**Computed volume per atom and maximum atomic spin moment for crystals of space group P6_3/mmc**

Using the unnamed code, PBEsol calculations were carried out for 15 crystals of space group P6_3/mmc. The table holds their calculated volume per atom and maximum atomic spin moment.

| crystal | volume per atom (Å³) | max. spin moment of an atom (μB) |
|---|---|---|
| GdZnTl | 22.55 | 7.1 |
| DyZnTl | 22.62 | 4.7 |
| MgCo2 | 12.65 | 1.4 |
| Nb2VC | 13.90 | 1.2 |
| TiCo2 | 11.74 | 0.4 |
| Fe2Si | 10.82 | 2.0 |
| MnCoGe | 11.72 | 2.5 |
| EuC6 | 10.75 | 6.7 |
| MgTi2 | 17.82 | 0.3 |
| Fe3Sn | 13.19 | 2.2 |
| CsNiCl3 | 25.53 | 1.4 |
| TaCo2 | 12.21 | 0.2 |
| Ta4MnS8 | 17.22 | 3.2 |
| Nb4VS8 | 17.31 | 1.4 |
| Mn3Ga | 11.34 | 1.0 |

The largest volume per atom in the table belonged to CsNiCl3 (25.53 Å³), the smallest to EuC6 (10.75 Å³). Across the entries, the volume per atom and the maximum atomic spin moment varied without a clear pattern between them.